Results for crystals that contain vanadium: bulk modulus, formation energy and elastic constant C44

In UPET 0.3.1, we ran PET-OMat-S calculations on 6 crystals that contain vanadium. The table holds the resulting bulk modulus, formation energy and elastic constant C44. Keep in mind that the mean atomic mass is given by the formula. It is not an output of the calculations.

| crystal | structure | bulk modulus (GPa) | formation energy (eV/atom) | C44 (GPa) | mean atomic mass (u) |
|---|---|---|---|---|---|
| VGaCu2Se4 | I-4 | 62 | −0.399 | 26 | 70.5 |
| VInAsN | R3m | 40 | −0.201 | 1 | 63.7 |
| VCrTe3 | R-3 | 48 | −0.261 | 33 | 97.1 |
| VBC | P-6m2 | 274 | −0.170 | 36 | 24.6 |
| VGaSiC | P3m1 | 105 | 0.514 | 23 | 40.2 |
| V2GaC | R3m | 162 | −0.522 | 133 | 45.9 |

The bulk modulus ranges from 40 GPa for VInAsN to 274 GPa for VBC. If you compare the mean atomic mass and the bulk modulus column, you will see that a higher mean atomic mass mostly goes with a lower bulk modulus. Not every pair fits. Take VGaCu2Se4 (mean atomic mass 70.5 u, bulk modulus 62 GPa) and VInAsN (mean atomic mass 63.7 u, bulk modulus 40 GPa): VGaCu2Se4 has the higher mean atomic mass, yet its bulk modulus is higher.